The table lists the density of states near the Fermi level, mean nearest-neighbour distance and surface energy of 9 films with (110) faces, which we calculate with PBE in GPAW 26.7.0.

\begin{tabular}{lrrrrr}
\hline
crystal & crystal structure & film & DOS within 0.2 eV of the Fermi level (states/eV per atom) & mean nearest-neighbour distance (Å) & surface energy (J/m²) \\
\hline
VPt2(110) & Immm & 8.9 Å & 1.20 & 2.62 & 2.0 \\
WSiGe(110) & I4mm & 13.9 Å & 0.57 & 2.58 & 2.0 \\
AlRh(110) & CsCl type & 4.2 Å & 0.61 & 2.57 & 1.9 \\
MoGe2(110) & I4/mmm & 4.7 Å & 1.04 & 2.62 & 1.6 \\
MnGaFePt(110) & F-43m & 8.5 Å & 0.99 & 2.57 & 1.6 \\
LuInAu2(110) & Heusler & 9.8 Å & 0.53 & 2.97 & 0.9 \\
LiAl(110) & Fd-3m & 11.2 Å & 0.24 & 2.73 & 0.7 \\
In4Au(110) & Ccce & 8.6 Å & 0.42 & 2.83 & 0.5 \\
HfWTe8(110) & P422 & 9.3 Å & 0.46 & 2.82 & 0.1 \\
\hline
\end{tabular}

Sorting by surface energy, we find that the density of states near the Fermi level mostly rises along with it. WSiGe(110) departs from this tendency. Its surface energy is higher than that of MoGe2(110) (2.0 J/m² against 1.6 J/m²), but its density of states near the Fermi level is lower (0.57 states/eV per atom against 1.04 states/eV per atom).